Table of mean nearest-neighbour distance, ionisation energy and electron affinity for films that contain selenium

For 8 films that contain selenium, the mean nearest-neighbour distance, ionisation energy and electron affinity were calculated with PBE, using VASP, and are collected in the following table.

| crystal | crystal structure | film | mean nearest-neighbour distance (Å) | ionisation energy (eV) | electron affinity (eV) |
|---|---|---|---|---|---|
| Mg2SeS(11-20) | P3m1 | 8.3 Å | 2.44 | 6.4 | 3.3 |
| Zn2SeS(010) | Pmc2_1 | 20.5 Å | 2.38 | 5.7 | 4.1 |
| Al2SeS(100) | Pmn2_1 | 3.7 Å | 2.29 | 5.6 | 3.4 |
| HgSe(110) | zinc blende | 15.5 Å | 2.67 | 5.3 | 5.2 |
| GaCuSeS(010) | Cc | 11.7 Å | 2.31 | 5.2 | 4.2 |
| GeSnTeSe(11-20) | R3m | 8.5 Å | 2.72 | 4.8 | 4.0 |
| SnPbSeS(11-20) | R3m | 6.4 Å | 2.66 | 4.4 | 3.9 |
| Mg3SeO2(11-20) | P-3m1 | 8.3 Å | 2.15 | 4.1 | 4.0 |

No clear tendency is found when the ionisation energy is compared with the electron affinity in this set. The ionisation energy ranges from 4.1 eV for Mg3SeO2(11-20) to 6.4 eV for Mg2SeS(11-20).